## Crystals that contain selenium: calculated minimum optical phonon frequency and Poisson's ratio

Calculations with UPET at the PET-MAD-S 1.6 level yielded the minimum optical phonon frequency and Poisson's ratio reported below for 9 crystals that contain selenium.

| crystal | min. optical phonon at Γ (cm⁻¹) | Poisson's ratio |
|---|---|---|
| Sn3Se2S (Immm) | −102.9 | 0.359 |
| Hg4TeSe3 (Cm) | 11.0 | 0.392 |
| MgHg4Se5 (I-4m2) | 19.2 | 0.370 |
| Mg2Hg2TeSe3 (Cm) | 22.1 | 0.347 |
| ZnGaAuSe3 (Cm) | 23.3 | 0.332 |
| Cs2TiAg2Se4 (P4_2/mcm) | 27.1 | 0.268 |
| InCuSeS (P-4) | 46.4 | 0.343 |
| MgCu2Se2 (P-4m2) | 71.7 | 0.322 |
| Mg3Se2S (P-3m1) | 95.0 | 0.219 |

In general, a higher minimum optical phonon frequency goes along with a lower Poisson's ratio in this set. For Hg4TeSe3 and Sn3Se2S the tendency does not hold. With 11.0 cm⁻¹, the minimum optical phonon frequency of Hg4TeSe3 is higher than the −102.9 cm⁻¹ of Sn3Se2S, yet its Poisson's ratio, 0.392, is higher than 0.359. Negative entries among the phonon frequencies in this table stand for imaginary modes, and their presence means that the corresponding structure is unstable in this form.